For 17 films with (11-20) faces that contain nitrogen, the surface energy and mean nearest-neighbour distance were calculated with MACE-MPA-0 using MACE. The results are given in the table below.

```
crystal	crystal structure	film	surface energy (J/m²)	mean nearest-neighbour distance (Å)
AlBN2(11-20)	R3m	5.7 Å	0.5	1.552
ZnSiN2(11-20)	P3m1	6.1 Å	1.0	1.762
Ga3AlN4(11-20)	P3m1	6.4 Å	1.7	1.875
InAlN2(11-20)	P3m1	5.0 Å	1.5	1.913
GaInN2(11-20)	P3m1	5.0 Å	1.3	1.956
TaWN2(11-20)	P3m1	7.7 Å	1.0	1.969
Ti6NO2(11-20)	P-31m	5.1 Å	2.2	2.010
Nb3VN4(11-20)	P-6m2	5.8 Å	2.1	2.052
Ga2AsN(11-20)	R3m	5.4 Å	0.5	2.062
TiNbN2(11-20)	P-6m2	7.4 Å	2.3	2.069
HfTiCN(11-20)	R3m	7.9 Å	3.0	2.089
WN(11-20)	WC type	7.1 Å	2.2	2.089
TaNbCN(11-20)	R3m	9.4 Å	2.2	2.129
Nb2CN(11-20)	R-3m	9.4 Å	2.1	2.135
Zr2HfNbN4(11-20)	P-6m2	6.2 Å	2.2	2.139
NbN(11-20)	WC type	7.3 Å	2.4	2.146
ZrHfN2(11-20)	P-6m2	6.3 Å	2.2	2.158
```

Crystals with a larger mean nearest-neighbour distance generally had a higher surface energy, although the trend was not strict. The trend was broken by Ga2AsN(11-20) and Ga3AlN4(11-20): although the mean nearest-neighbour distance was larger for Ga2AsN(11-20) (2.062 Å) than for Ga3AlN4(11-20) (1.875 Å), the surface energy of Ga2AsN(11-20) was lower, at 0.5 J/m² against 1.7 J/m². A similar mean nearest-neighbour distance did not imply a similar surface energy: Nb3VN4(11-20) (2.052 Å) and Ga2AsN(11-20) (2.062 Å) had values of surface energy of 2.1 J/m² and 0.5 J/m², respectively. The mean nearest-neighbour distance was largest for ZrHfN2(11-20) (2.158 Å) and smallest for AlBN2(11-20) (1.552 Å).